Calculated elastic constant C33, formation energy and elastic constant C13 for crystals of space group P4/mmm that contain gold

This table holds the calculated elastic constant C33, formation energy and elastic constant C13 of 20 crystals of space group P4/mmm that contain gold. The calculations were done in UPET 0.3.1 at the PET-OMat-S level.

```
crystal    C33 (GPa)  formation energy (eV/atom)  C13 (GPa)
CsRbAu2           20                      -0.316       6.51
Cs2TlAuI6         24                      -0.887       3.96
Cs2InAuI6         26                      -0.931      11.21
Rb2InAuI6         28                      -0.879      12.34
K2InAuI6          30                      -0.843      12.82
CsNaAu2           46                      -0.265       7.19
In4AgAu           65                      -0.150      36.44
In4AuPd           85                      -0.344      42.51
La2CuAu           87                      -0.462      41.60
MnZn2Au          124                      -0.090      88.18
AgAu2Sn          144                      -0.098      80.91
InAu2Pd          147                      -0.292     109.69
VZn2Au           148                      -0.070     105.55
InNiAu2          154                      -0.089     115.16
NiAuSi4          158                      -0.008     109.82
Zn2CoAu          159                      -0.104     119.57
Ni2AuSn          171                      -0.106     131.16
Co2AuSn          176                       0.114     124.40
TiCu2Au          177                      -0.110     117.63
Al3AuRu2         295                      -0.636      92.14
```

The formation energy is highest for Co2AuSn (0.114 eV/atom) and lowest for Cs2InAuI6 (-0.931 eV/atom). In most cases, the crystal with the higher elastic constant C13 also has the higher formation energy. An exception: Ni2AuSn has an elastic constant C13 of 131.16 GPa and VZn2Au one of 105.55 GPa, so the elastic constant C13 of Ni2AuSn is higher. Even so, the formation energy of Ni2AuSn (-0.106 eV/atom) is lower than that of VZn2Au (-0.070 eV/atom). Along K2InAuI6 -0.843 eV/atom, Rb2InAuI6 -0.879 eV/atom, Cs2InAuI6 -0.931 eV/atom, where one element is replaced by the next one down its group, the formation energy goes down at each step. If you take only the 4 crystals that contain iodine, the mean formation energy is -0.885 eV/atom, compared with -0.189 eV/atom for the rest.